Computed change in volume per atom, substitution energy and distance to the site's neighbours of point defects in crystals that contain tellurium

The values in this table are change in volume per atom, substitution energy and distance to the site's neighbours for 9 point defects in crystals that contain tellurium, calculated in the unnamed plane-wave code at the rVV10 level.

```
crystal     crystal structure                                                                defect  change in volume (%)  substitution energy (eV)  mean distance to neighbours (Å)
AuGe2SbTe5               P3m1                                            Bi-doped, cell of 36 atoms                 2.366                    -0.154                           3.1592
Pb2Bi2Te5               P-3m1                                            In-doped, cell of 36 atoms                -0.623                     0.204                           2.9482
WMoTe4                  P-3m1                                            As-doped, cell of 36 atoms                -1.212                     0.592                           2.5659
SbAs3Te6               P2_1/m                                             S-doped, cell of 40 atoms                -0.675                     0.959                           2.7003
Mo2TeSeS2                P3m1                                             N-doped, cell of 36 atoms                -1.047                     1.135                           2.0104
Mo2Te3Se                 P3m1                                            Bi-doped, cell of 36 atoms                -0.079                     1.262                           2.9140
Hf2TeSeS2                P3m1                                            Bi-doped, cell of 24 atoms                -0.228                     1.309                           3.1110
WMoTe2S2                P-6m2  Re-doped, −1.6% biaxial strain in the (0001) plane, cell of 24 atoms                -0.313                     1.670                           2.4349
W2Mo2TeS7                P3m1                                             N-doped, cell of 36 atoms                -1.001                     1.870                           2.0321
```

The change in volume per atom is largest for Bi-doped AuGe2SbTe5, with 2.366 %, and smallest for As-doped WMoTe4, with -1.212 %. If you compare changes in volume per atom and distances to the site's neighbours, the crystals with the larger changes in volume per atom mostly also have the larger distances to the site's neighbours. The trend does not hold everywhere. Re-doped WMoTe2S2 has a larger change in volume per atom than S-doped SbAs3Te6 (-0.313 % vs. -0.675 %), and still its distance to the site's neighbours (2.4349 Å) is smaller than that of S-doped SbAs3Te6 (2.7003 Å). The mean change in volume per atom is -0.730 % for the 5 crystals that contain molybdenum and 0.210 % for all the others.